The following table holds calculated values. It gives the distance to the site's neighbours, change in volume per atom and substitution energy for 15 germanium-doped crystals that contain nitrogen. The calculations used PBE in VASP.

| crystal | crystal structure | defect | mean distance to neighbours (Å) | change in volume (%) | substitution energy (eV) |
|---|---|---|---|---|---|
| Al3AsN2 | Imm2 | Ge-doped, cell of 30 atoms | 2.47 | -0.51 | 0.132 |
| ScInN2 | P-3m1 | Ge-doped, cell of 36 atoms | 2.13 | -1.37 | 0.605 |
| InAlN2 | Pmc2_1 | Ge-doped, +0.8% biaxial strain in the (001) plane, cell of 32 atoms | 1.95 | -0.54 | 0.680 |
| Nb3Ga3N8 | Pm | Ge-doped, cell of 28 atoms | 1.90 | -0.15 | 0.955 |
| ScAl2InN4 | I-4 | Ge-doped, cell of 32 atoms | 2.02 | -1.00 | 1.189 |
| ScGaN2 | R-3m | Ge-doped, cell of 28 atoms | 2.11 | -0.25 | 1.691 |
| In4PN3 | P-43m | Ge-doped, cell of 32 atoms | 2.51 | 1.06 | 2.144 |
| Al2PN | P3m1 | Ge-doped, cell of 36 atoms | 2.45 | 1.82 | 2.162 |
| Al3Ga3PN5 | P3m1 | Ge-doped, cell of 36 atoms | 1.94 | 0.90 | 2.442 |
| Al2Ga2P3N | C2 | Ge-doped, cell of 32 atoms | 2.41 | 4.84 | 2.598 |
| AlGa4B3N8 | Pmm2 | Ge-doped, cell of 32 atoms | 1.87 | 0.44 | 2.630 |
| Al5GaP3N3 | Cm | Ge-doped, cell of 36 atoms | 2.15 | 1.46 | 3.040 |
| ScAlN2 | Cm | Ge-doped, cell of 36 atoms | 1.87 | -0.53 | 3.542 |
| Sc5InN6 | Cmmm | Ge-doped, cell of 24 atoms | 2.50 | 6.78 | 5.846 |
| TaNO | P2_1/c | Ge-doped, cell of 24 atoms | 2.34 | 7.03 | 7.220 |

As a rule, a larger change in volume per atom goes with a higher substitution energy in this table. Ge-doped In4PN3 and Ge-doped ScAlN2 form an exception. Ge-doped In4PN3 has the larger change in volume per atom of the two, with 1.06 % against -0.53 %. Its substitution energy, however, is lower, with 2.144 eV against 3.542 eV. The change in volume per atom ranges from -1.37 % for Ge-doped ScInN2 to 7.03 % for Ge-doped TaNO. Compare Ge-doped InAlN2 with Ge-doped ScAlN2. Their change in volume per atom is close, at -0.54 % and -0.53 %. Their substitution energy is clearly different, at 0.680 eV and 3.542 eV. All defects here carry no charge. The energies refer to exchanging atoms with the pure elements.